Calculations with PBE in SIESTA 5.4.2 gave the density of states near the Fermi level, volume per atom and basal-plane product of resistivity and mean free path shown here. The set covers 6 crystals of three elements. Mean atomic mass is a property of the formula, not an output of the calculations. With PBE, calculated volumes tend to be a little larger than measured. The densities are then a little too low.

```
crystal  structure  DOS within 0.2 eV of the Fermi level (states/eV per atom)  volume per atom (Å³)  basal-plane product of resistivity and mean free path (×10⁻¹⁶ Ω m²)  mean atomic mass (u)
SrCdSi       P-6m2                                                       0.42                  27.4                                                                28.20                  76.0
SrAlSi       P-6m2                                                       0.41                  25.0                                                                16.43                  47.6
LiTiS2       P-3m1                                                       0.54                  16.1                                                                10.64                  29.7
ZrWC          P3m1                                                       0.49                  14.5                                                                50.33                  95.7
ZrWN          P3m1                                                       0.32                  14.1                                                                13.84                  96.4
CaCuO2      P4/mmm                                                       0.19                  12.2                                                                12.71                  33.9
```

Of all entries, ZrWC shows the largest basal-plane product of resistivity and mean free path, 50.33 ×10⁻¹⁶ Ω m². At the other end is LiTiS2, with 10.64 ×10⁻¹⁶ Ω m². In most cases, where the mean atomic mass is higher, the basal-plane product of resistivity and mean free path is larger. The trend fails for ZrWN against SrCdSi. Mean atomic mass: 96.4 u and 76.0 u. Basal-plane product of resistivity and mean free path: 13.84 ×10⁻¹⁶ Ω m² and 28.20 ×10⁻¹⁶ Ω m². The basal-plane product of resistivity and mean free path of ZrWN is smaller despite the higher mean atomic mass.